**Comparison of minimum direct gap, volume per atom and density across crystals that contain lead**

Listed below are 9 crystals that contain lead with their minimum direct gap, volume per atom and density. All values were computed with LDA using SIESTA 5.4.2. Some of these crystals exist only on paper. Calculations of this kind do not show which of them can be made.

```
crystal,structure,minimum direct gap (eV),volume per atom (Å³),density (g/cm³)
BaZr2PbO6,P4/mmm,3.426,14.174,7.298
PbZrO3,Amm2,2.743,14.146,8.133
PbAs2O6,P-31m,2.470,12.729,6.567
Ti2SnPb3O9,Cmmm,2.388,12.379,8.764
MgSnPbBr6,P312,1.856,30.303,5.051
SnPbO2,P4/nmm,1.504,18.312,8.114
MgPbS2,Pmmn,1.485,21.536,5.699
TaAlPb2O6,P4/mmm,1.267,11.835,10.078
Pb4Se3S,P-6m2,1.038,33.867,6.728
```

A larger volume per atom generally goes with a lower density. The trend does not hold for SnPbO2 against PbAs2O6. Although SnPbO2 has a larger volume per atom, 18.312 Å³ compared with 12.729 Å³, its density of 8.114 g/cm³ is higher than the 6.567 g/cm³ of PbAs2O6. The higher density of SnPbO2 follows from its heavier atoms, 89.48 u on average against 50.34 u for PbAs2O6. This outweighs its larger volume per atom, since density is mean atomic mass divided by volume per atom. Crystals that contain oxygen, 6 in number, show a mean volume per atom of 13.929 Å³, while the others show 28.569 Å³.